Films that contain molybdenum: work function and surface energy

Calculations with PBEsol, performed in SIESTA, provide the work function and surface energy of the 9 films that contain molybdenum gathered in the following table.

```
crystal          crystal structure    film  work function (eV)  surface energy (J/m²)
MoSiGe(110)                   C2/m   6.0 Å                 4.8                    2.2
WMo2(001)                     Fmmm   6.6 Å                 4.4                    3.4
TiMoN2(10-10)                P-3m1   7.4 Å                 4.1                    2.4
Mo2As2O(0001)                 R-3m  12.6 Å                 4.6                    0.8
TiCo2MoSi2(010)             Pmc2_1  20.6 Å                 3.8                    3.3
Ti2Mo2CN(100)                 Imm2   8.4 Å                 3.5                    2.3
Ba2MoO4(001)                I4/mmm  20.2 Å                 0.6                    0.6
WMo3(110)                   P4/mmm   4.4 Å                 4.3                    3.2
TiMoSi2Ge2(100)                 C2   6.3 Å                 4.3                    1.9
```

Knowing the surface energy of a crystal in this set says little about its work function. In terms of surface energy, the table spans from Ba2MoO4(001), at 0.6 J/m², up to WMo2(001), at 3.4 J/m².